## The maximum atomic spin moment, gap between filled and empty levels and defect formation energy of aluminium vacancies in crystals that contain nitrogen

Listed below are 13 aluminium vacancies in crystals that contain nitrogen together with their maximum atomic spin moment, gap between filled and empty levels and defect formation energy, as calculated with PBEsol using Quantum ESPRESSO 7.5.

```
crystal	crystal structure	defect	max. spin moment of an atom (μB)	gap between filled and empty levels (eV)	defect formation energy (eV)
Al2Ga3InN6	Cm	Al vacancy (site 2 of 2), cell of 35 atoms	0.47	0.000	9.283
Al5GaN6	P3m1	Al vacancy (site 1 of 5), cell of 47 atoms	0.40	0.000	9.150
Y2Al3N5	R-3m	Al vacancy (site 1 of 2), cell of 39 atoms	0.13	0.000	8.078
Al2GaInN4	Pm	Al vacancy (site 1 of 2), cell of 31 atoms	0.47	0.000	8.997
Al4GaInN6	Cm	Al vacancy (site 2 of 4), cell of 35 atoms	0.45	0.017	9.262
ScAl3Ga4N8	Pm	Al vacancy (site 3 of 3), cell of 31 atoms	0.48	0.098	8.985
AlGaIn2N4	I-4	Al vacancy, cell of 31 atoms	0.48	0.112	9.484
Al7GaN8	Cm	Al vacancy (site 2 of 7), cell of 31 atoms	0.28	0.156	8.906
AlBN2	Pm	Al vacancy, cell of 31 atoms	0.14	0.180	5.479
GaAlN2	P3m1	Al vacancy, cell of 35 atoms	0.47	0.219	9.373
Al2GaN3	Cm	Al vacancy (site 4 of 4), cell of 35 atoms	0.45	0.285	9.465
Al5BN6	R3	Al vacancy (site 2 of 3), cell of 47 atoms	0.37	0.527	8.252
AlN	zinc blende	Al vacancy, cell of 31 atoms	0.44	0.658	6.478
```

The maximum atomic spin moment and the defect formation energy tend to rise together: where the maximum atomic spin moment is larger, the defect formation energy is mostly higher too. The Al vacancy in ScAl3Ga4N8 and the Al vacancy in Al2GaN3 run against this tendency. The Al vacancy in ScAl3Ga4N8 has the larger maximum atomic spin moment of the two (0.48 μB and 0.45 μB), while its defect formation energy is lower (8.985 eV and 9.465 eV). A mean maximum atomic spin moment of 0.44 μB is found for the 9 crystals that contain gallium, compared with 0.27 μB for the rest. Defect energies here refer to neutral defects and to atoms exchanged with the pure elements.